Listed below are 13 crystals that contain platinum with their minimum optical phonon frequency and elastic constant C33, as obtained from SevenNet-l3i5 calculations in SevenNet 0.13.0.

```
crystal    structure  min. optical phonon at Γ (cm⁻¹)  C33 (GPa)
FeNi2Pt        P-6m2                             74.3      278.0
Mn2CoPt       P4/mmm                            139.2      194.2
Fe3Pd3Pt2      P-4m2                             62.1      160.2
FeNi6Pt       P4/mmm                            105.2      293.6
Co2Ni5Pt      P4/mmm                            112.7      332.9
Fe5Co4Pt      P4/mmm                             61.5      284.4
Al2PtRh       P4/mmm                             64.8      214.2
AlAgPtRu2       I4mm                             67.4      164.1
FePt5          P-3m1                             33.0      290.1
Al3NiCuPt       P4mm                             59.1      188.9
FeNi4Pt2        R-3m                             41.4      377.1
Ni3PtSi8      P4/mmm                             53.1      201.2
Co2PdPt         P4mm                             34.4      261.3
```

A relation between minimum optical phonon frequency and elastic constant C33 cannot be made out from these values.